**Hydrogen interstitials: calculated maximum shift of a host atom and defect formation energy**

For 6 hydrogen interstitials we collect here the maximum shift of a host atom and defect formation energy, obtained from calculations with r2SCAN+D3(BJ) in VASP 6.6.1.

| crystal | crystal structure | defect | max. shift of a host atom (Å) | defect formation energy (eV) |
|---|---|---|---|---|
| PtS2 | CdI2 type | H interstitial, cell of 28 atoms | 0.5 | 1.01 |
| GaInSe2 | P-3m1 | H interstitial, cell of 33 atoms | 0.5 | 1.47 |
| NiTeSe | P3m1 | H interstitial, cell of 28 atoms | 0.4 | 0.78 |
| Sb8Se5S7 | Pm | H interstitial, cell of 41 atoms | 0.2 | 0.91 |
| TiMoSeS3 | P3m1 | H interstitial, cell of 25 atoms | 0.1 | 0.18 |
| NbWMo2S8 | Pmm2 | H interstitial, cell of 25 atoms | 0.0 | -0.23 |

Crystals with a higher defect formation energy mostly show a larger maximum shift of a host atom too, even if a few do not follow this pattern. The tendency breaks down for the H interstitial in Sb8Se5S7 and the H interstitial in NiTeSe: the H interstitial in Sb8Se5S7 has the higher defect formation energy of the two (0.91 eV against 0.78 eV), yet its maximum shift of a host atom (0.2 Å) is smaller than that of the H interstitial in NiTeSe (0.4 Å). Here the defects carry no charge, and their energies assume that atoms are exchanged with the pure elements.